The values in the following table, the bulk modulus and Debye temperature of 19 crystals that contain aluminium, were obtained from LDA calculations in CP2K.

```
crystal              bulk modulus (GPa)  elastic Debye temperature (K)
GaAlN2 (R-3m)                     256.5                            902
Sc3AlN4 (Pm-3m)                   228.7                            959
Al2TlP3 (I-4m2)                    78.7                            358
AlGaS3 (R3c)                      103.8                            460
AlBN2 (P3m1)                      258.0                           1127
Al2PN (P-4m2)                     129.0                            664
AlCo (CsCl type)                  207.6                            663
LaAl2 (cubic Laves)                72.7                            373
AlInP2 (P3m1)                      78.8                            380
Al3P2N (P3m1)                     104.6                            585
AlGa4As5 (I-4)                     73.8                            351
AlGaInN3 (P3m1)                   176.0                            559
AlB2AsP2 (I-4m2)                  126.2                            698
Al2GaInO6 (R3)                    218.7                            669
ScAl3N4 (P-43m)                   187.4                            739
Al3CoCu (P3m1)                    140.1                            596
AlCd (R-3m)                        71.7                            204
Al2GaIn3P6 (P3m1)                  78.6                            373
Al2GaInSb4 (Pm)                    53.7                            257
```

On the whole, the bulk modulus is higher where the Debye temperature is higher, although the rule is not strict. AlB2AsP2 and AlCo provide a counterexample. The Debye temperature of AlB2AsP2 is higher (698 K against 663 K), but the bulk modulus of AlB2AsP2 is lower (126.2 GPa against 207.6 GPa). Another counterexample follows from comparing Al2PN with AlGaInN3. Although the Debye temperature of Al2PN is higher (664 K against 559 K), the bulk modulus of Al2PN is lower, with 129.0 GPa compared with 176.0 GPa for AlGaInN3. Of the crystals in the table, AlBN2 has the highest bulk modulus, at 258.0 GPa, while Al2GaInSb4 has the lowest, at 53.7 GPa.